# Crystals that contain chromium with their calculated elastic constant C44 and net spin moment per atom

Below are 8 crystals that contain chromium with their elastic constant C44 and net spin moment per atom. The values come from PBEsol calculations run in GPAW 26.7.0. Unlike the other columns, the mean atomic mass needs no calculation. The formula fixes it.

| crystal | structure | mean atomic mass (u) | C44 (GPa) | net moment per atom (μB) |
|---|---|---|---|---|
| CrAu3 | Cu3Au type | 161 | 44 | 1.1 |
| TiCr3N4 | Pm-3m | 32 | 127 | 0.9 |
| CrPtSb2 | P-3m1 | 123 | 44 | 0.8 |
| LiCrS2 | P-3m1 | 31 | 36 | 0.8 |
| LiCrPBr | P3m1 | 42 | 24 | 0.8 |
| CrAgS2 | P-3m1 | 56 | 6 | 0.8 |
| NaCrS2 | P-3m1 | 35 | 31 | 0.8 |
| Cs2CrF6 | Fm-3m | 48 | 2 | 0.2 |

There is a broad trend in the table. A larger net spin moment per atom tends to go with a higher elastic constant C44, though not in every case. Compare CrAu3 with TiCr3N4. With 1.1 μB against 0.9 μB, CrAu3 has the larger net spin moment per atom. Its elastic constant C44, however, is lower, at 44 GPa against 127 GPa. The elastic constant C44 ranges from 2 GPa for Cs2CrF6 to 127 GPa for TiCr3N4.